Values of maximum atomic spin moment and work function calculated for films with (010) faces

The maximum atomic spin moment and work function reported here for 8 films with (010) faces are calculated values. They were obtained with the unnamed code, using r2SCAN. The crystal structures were relaxed beforehand with PBEsol.

```
crystal,crystal structure,film,max. spin moment of an atom (μB),work function (eV)
AlFeCo(010),–,"8 Å, Al at the surface",2.72,4.44
Nb2VWO8(010),Cmm2,3.4 Å,1.88,4.81
Sr3Fe2O5(010),Immm,5.7 Å,3.15,2.27
Fe2Ni(010),Immm,8.4 Å,3.06,4.33
HfVO4(010),–,"13 Å, O at the surface",0.90,5.38
CoRh(010),Amm2,3.7 Å,2.17,4.65
GdY5(010),Amm2,3.6 Å,7.69,2.76
MnFeCo(010),–,"8 Å, Mn at the surface",3.49,4.70
```

- Where the work function is larger, the maximum atomic spin moment is mostly smaller.
- An exception to this trend is MnFeCo(010): its work function is larger than that of AlFeCo(010) (4.70 eV vs 4.44 eV), yet its maximum atomic spin moment is larger (3.49 μB vs 2.72 μB).
- The largest work function in the table is found for HfVO4(010), at 5.38 eV, and the smallest for Sr3Fe2O5(010), at 2.27 eV.